Crystals that contain selenium: calculated bulk modulus, Young's modulus and formation energy

Calculations with rVV10 in the unnamed plane-wave code provided the bulk modulus, Young's modulus and formation energy of 10 crystals that contain selenium, which are listed in the table below.

```
crystal            bulk modulus (GPa)  Young's modulus (GPa)  formation energy (eV/atom)
SnPb3Se4 (C2/m)                  26.6                     35                      -0.364
Ga2Se5 (C2/m)                    24.2                     36                      -0.364
HfIn2Se3 (P2_1/m)                29.9                     37                      -0.808
GeSnSe2S2 (P3m1)                 36.5                     42                      -0.255
Ga3InSe4 (P3m1)                  30.1                     42                      -0.522
PtSe2O5 (C2/c)                   27.9                     45                      -0.687
ZrTiSe6 (Pm)                     35.8                     46                      -0.895
Bi4Te4SeS (P2/m)                 34.4                     49                      -0.313
Sc2Te2Se (R-3m)                  33.7                     52                      -1.305
Bi3SbSe4S2 (Pm)                  37.6                     55                      -0.401
```

Crystals with a higher bulk modulus tend to have a higher Young's modulus as well. The comparison of GeSnSe2S2 with Sc2Te2Se departs from the trend: the bulk modulus is 36.5 GPa for GeSnSe2S2 and 33.7 GPa for Sc2Te2Se, but the Young's modulus is 42 GPa and 52 GPa, so GeSnSe2S2 has the lower value. Splitting the table by whether the crystals contain sulfur gives a mean bulk modulus of 36.2 GPa for those 3 and 29.7 GPa for the rest. Among these crystals, Bi3SbSe4S2 has the highest bulk modulus, at 37.6 GPa, and Ga2Se5 the lowest, at 24.2 GPa.